Here are 10 crystals that contain sulfur with their volume per atom and density. The values come from PET-MAD-S 1.6+D3(BJ) calculations run in UPET 0.3.1. The mean atomic mass column isn't a calculated result. It follows directly from the formula.

```
crystal      structure  volume per atom (Å³)  density (g/cm³)  mean atomic mass (u)
GeSnS4            P3m1                 21.31             4.15                  53.3
In2CdS4         spinel                 22.83             4.89                  67.2
GeSnSe2S2         P3m1                 22.79             5.02                  68.9
Cd7Se2S5         I-4m2                 25.90             5.06                  78.9
HfS2            P2_1/m                 19.62             6.85                  80.9
WMo3Se7S            Cm                 20.35             7.18                  88.0
ZnHgSeS            R3m                 23.88             6.56                  94.3
Cd3Te2S          I-4m2                 31.11             5.56                 104.1
Bi2Sb2Te3S3         Pm                 29.56             6.41                 114.0
Hg4Se3S          P-43m                 28.37             7.84                 133.9
```

Of all the crystals here, GeSnS4 has the lowest density, 4.15 g/cm³, and Hg4Se3S the highest, 7.84 g/cm³. There is a rough trend. A higher density usually comes with a higher mean atomic mass. HfS2 and Cd3Te2S go against this. HfS2 has the higher density of the two (6.85 g/cm³ against 5.56 g/cm³), yet its mean atomic mass is lower: 80.9 u against 104.1 u. Cd3Te2S has the heavier atoms, yet it is the less dense of the two. The reason is the room they take up: a volume per atom of 31.11 Å³ against 19.62 Å³ for HfS2. Density is mean atomic mass over volume per atom, so the extra room more than offsets the extra mass. The 3 crystals that contain cadmium have a mean density of 5.17 g/cm³, the others one of 6.29 g/cm³.